## Calculated Young's modulus and Poisson's ratio across crystals that contain vanadium

For 12 crystals that contain vanadium, the table gives the Young's modulus and Poisson's ratio that UPET 0.3.1 yields at the PET-OMat-S level.

| crystal | structure | Young's modulus (GPa) | Poisson's ratio |
|---|---|---|---|
| Ta2VC3 | Immm | 438 | 0.2528 |
| VCu3SeS3 | R3m | 62 | 0.2533 |
| Hf3V2N5 | Immm | 318 | 0.2783 |
| Ti2V2NiSi3 | Pm | 207 | 0.2846 |
| ZrVZn | Imma | 148 | 0.2862 |
| TiVMnFe | P4mm | 246 | 0.2935 |
| NbVCrN3 | P-62c | 332 | 0.3040 |
| NbVCN | P3m1 | 341 | 0.3045 |
| Hf2NbVO8 | Cmm2 | 219 | 0.3185 |
| Nb4VN5 | C2/m | 281 | 0.3252 |
| BaSrVSbO6 | F-43m | 143 | 0.3433 |
| VRu | CsCl type | 187 | 0.3626 |

The Young's modulus does not follow the Poisson's ratio in any clear way here.